Point defects in crystals that contain niobium: change in volume per atom and distance to the site's neighbours

Below are 11 point defects in crystals that contain niobium. For each one, the table shows the change in volume per atom and distance to the site's neighbours that come out of our PBE+D3(BJ) calculations in the unnamed plane-wave code.

```
crystal      crystal structure                      defect  change in volume (%)  mean distance to neighbours (Å)
NbWSeS3                   P3m1  Bi-doped, cell of 24 atoms                  3.84                            2.725
NbMo3Se8                 P-6m2  Sb-doped, cell of 48 atoms                  1.40                            2.736
NaLiNb2Br12                 Pc  Te-doped, cell of 32 atoms                  1.29                            2.668
Nb2WMoS8                  Pmm2  Sb-doped, cell of 48 atoms                  1.12                            2.572
NbMoSe2S2                P-6m2                    5.56% Bi                  1.01                            2.853
NbMoS4                      Cm                      25% Ta                  0.22                            2.443
NbMo3S8                   Imm2                     3.12% N                 -0.17                            2.002
NbWMo2S8                    Cm   P-doped, cell of 24 atoms                 -0.40                            2.433
NbMoSeS3                  P3m1   P-doped, cell of 24 atoms                 -0.79                            2.431
NbWSe4                   P-6m2                      25% Cl                 -2.64                            2.571
TaNb3Se4S4                P3m1                       25% N                 -4.13                            2.084
```

When the distance to the site's neighbours goes up, the change in volume per atom mostly goes up with it. Not every pair follows it. NbWSe4 with 25% Cl has a distance to the site's neighbours of 2.571 Å and NbMo3S8 with 3.12% N one of 2.002 Å, but the change in volume per atom of NbWSe4 with 25% Cl is -2.64 %, which is smaller than the -0.17 % of NbMo3S8 with 3.12% N. Of all these crystals, NbMo3S8 with 3.12% N shows the smallest distance to the site's neighbours at 2.002 Å, while NbMoSe2S2 with 5.56% Bi reaches 2.853 Å, the largest distance to the site's neighbours here.